The values of band gaps shown here for 11 crystals that contain phosphorus were obtained from calculations with rSCAN, run in GPAW. Structural relaxation was carried out in advance with PBEsol, and the values were calculated for those structures. The mean atomic mass is not a result of the calculations, but follows directly from the chemical formula.

| crystal | structure | mean atomic mass (u) | band gap (eV) |
|---|---|---|---|
| Al2GaP3 | C222 | 36.10 | 1.9 |
| GaP | wurtzite | 50.35 | 1.8 |
| Al2Ga3InP6 | P-4m2 | 46.98 | 1.7 |
| AlGaInP3 | P3m1 | 50.74 | 1.5 |
| AlGa3AsP3 | P3m1 | 50.50 | 1.4 |
| Ga8AsP7 | Cm | 53.10 | 0.9 |
| Al4Sb2AsP | Pm | 57.17 | 0.9 |
| Ga2AsP | C2/m | 61.34 | 0.7 |
| GaIn5As3P3 | Cm | 80.13 | 0.6 |
| In2AsP | P-4m2 | 83.88 | 0.5 |
| Pb3SbP | P2 | 154.87 | 0.0 |

Among these crystals, Al2GaP3 has the largest band gap, 1.9 eV, and Pb3SbP has the smallest, 0.0 eV. As a rule, though not without exceptions, the mean atomic mass is lower for crystals whose band gap is larger. A departure from this pattern is seen for GaP and Al2Ga3InP6. Their band gaps are 1.8 eV and 1.7 eV, so GaP has the larger band gap, but the mean atomic masses are 50.35 u and 46.98 u, so the mean atomic mass of GaP is higher. Separating the table into crystals that contain gallium and those that do not gives mean band gaps of 1.3 eV for the 8 in the first group and 0.5 eV for the rest.